Computed change in volume per atom and distance to the site's neighbours of point defects in crystals that contain hafnium

This table holds calculated values, not measured ones: the change in volume per atom and distance to the site's neighbours of 10 point defects in crystals that contain hafnium, obtained with SevenNet-0 in SevenNet.

| crystal | crystal structure | defect | change in volume (%) | mean distance to neighbours (Å) |
|---|---|---|---|---|
| HfTa2C3 | I4/mmm | Mn-doped, cell of 30 atoms | −1.28 | 2.23 |
| Sc3HfN4 | Pm-3m | O-doped, cell of 32 atoms | −0.24 | 2.30 |
| ZrHf4C5 | R-3m | 25% W | −3.96 | 2.22 |
| Ca3Hf3Al2C2 | P-4m2 | 16.7% W | −1.97 | 2.16 |
| HfTi3Si8 | C222 | As-doped, cell of 36 atoms | 0.48 | 2.75 |
| Zr3Hf2N5 | C2/m | 6.67% C | 0.48 | 2.29 |
| Zr2HfN3 | Immm | 16.7% C | 1.26 | 2.29 |
| HfPdSi | Pnma | 12.5% Ta | −0.97 | 3.03 |
| HfCoNiSi2 | I-4m2 | Pd-doped, cell of 25 atoms | 1.98 | 2.37 |
| ZrHf3O8 | P-4m2 | 16.7% Si | −3.08 | 1.69 |

- I find the largest change in volume per atom for Pd-doped HfCoNiSi2, 1.98 %, and the smallest for ZrHf4C5 with 25% W, −3.96 %.
- Crystals with a larger change in volume per atom mostly have a larger distance to the site's neighbours as well.
- The tendency does not hold for Zr2HfN3 with 16.7% C and HfPdSi with 12.5% Ta. The change in volume per atom of Zr2HfN3 with 16.7% C is 1.26 % and that of HfPdSi with 12.5% Ta is −0.97 %, but the distance to the site's neighbours of Zr2HfN3 with 16.7% C, 2.29 Å, is smaller than the 3.03 Å of HfPdSi with 12.5% Ta.
- The mean change in volume per atom is −2.40 % for the 3 crystals that contain carbon and −0.01 % for all other crystals here.